For 6 crystals of space group Pnma that contain silicon, the volume per atom and lattice parameter c were computed with LDA using Quantum ESPRESSO 7.5, and the results are collected in the following table.

```json
[
  {"crystal": "LaSi", "volume per atom (Å³)": 24.25, "c (Å)": 5.95},
  {"crystal": "TiPtSi", "volume per atom (Å³)": 14.22, "c (Å)": 7.27},
  {"crystal": "TiPdSi", "volume per atom (Å³)": 14.12, "c (Å)": 7.30},
  {"crystal": "ScCoSi", "volume per atom (Å³)": 13.72, "c (Å)": 6.61},
  {"crystal": "TiNiSi", "volume per atom (Å³)": 12.47, "c (Å)": 6.89},
  {"crystal": "TiCoSi", "volume per atom (Å³)": 12.30, "c (Å)": 6.75}
]
```

- For the crystals listed here, the lattice parameter c and the volume per atom appear to be unrelated.
- No steady trend of the lattice parameter c is observed on going down the group in TiNiSi 6.89 Å, TiPdSi 7.30 Å, TiPtSi 7.27 Å.
- The smallest lattice parameter c was calculated for LaSi, 5.95 Å, whereas TiPdSi reaches the largest lattice parameter c in the set, 7.30 Å.